Please find below the mean nearest-neighbour distance and formation energy of 13 crystals that contain indium, which I calculated with PW91 in GPAW.

```
crystal         structure  mean nearest-neighbour distance (Å)  formation energy (eV/atom)
Ga5InAs3P3             Pm                                2.435                      -0.350
ScAlIn2O6          P4/mmm                                2.052                      -1.823
InSb          zinc blende                                2.859                      -0.138
ScGaIn2O6              R3                                2.051                      -2.122
ScAl2InO6              R3                                1.940                      -2.764
In3As2P             I-4m2                                2.628                      -0.253
Ga5InSbAs2P3           Pm                                2.452                      -0.305
Ba2InAgO4          P4/mmm                                2.257                      -1.845
AlGaIn2S6           P-6m2                                2.462                      -0.627
In4As3P              Amm2                                2.625                      -0.252
GaInP2               P3m1                                2.457                      -0.304
Ga5InSb2AsP3           Pm                                2.470                      -0.271
In3SbAs2            I-4m2                                2.714                      -0.199
```

There is a general tendency for the mean nearest-neighbour distance to be larger where the formation energy is higher. For Ga5InSbAs2P3 and AlGaIn2S6 the tendency is reversed. The formation energy is -0.305 eV/atom for Ga5InSbAs2P3 and -0.627 eV/atom for AlGaIn2S6, while the mean nearest-neighbour distance is 2.452 Å and 2.462 Å, so that the mean nearest-neighbour distance of Ga5InSbAs2P3 is smaller despite its higher formation energy. In the table, InSb has the largest mean nearest-neighbour distance and ScAl2InO6 the smallest mean nearest-neighbour distance, with values of 2.859 Å and 1.940 Å respectively.